## Calculated minimum direct gaps of crystals that contain sulfur

We start with 8 crystals that contain sulfur. Their minimum direct gaps were calculated with PBEsol in VASP, and the table shows the results. Keep in mind that a different method, PBE, was used to relax the crystal structures before these calculations were done. The column with the mean atomic mass follows from the formula alone, not from the calculations.

| crystal | minimum direct gap (eV) | mean atomic mass (u) |
|---|---|---|
| Sc2S3 (C2/m) | 1.465 | 37 |
| Na2LaLuS4 (C2/m) | 2.437 | 61 |
| SrCuBiS3 (Cmcm) | 1.496 | 76 |
| AlInHgSe2S2 (C2) | 1.186 | 81 |
| CdZnS2 (R3m) | 1.155 | 60 |
| Zn5TeS4 (I-4m2) | 0.973 | 58 |
| BeCd2Se2S (Imm2) | 0.985 | 71 |
| KScTeS (R3m) | 1.273 | 61 |

The minimum direct gap is largest for Na2LaLuS4 (2.437 eV) and smallest for Zn5TeS4 (0.973 eV). The minimum direct gap and the mean atomic mass seem to vary independently in this set of crystals, with no clear pattern linking them.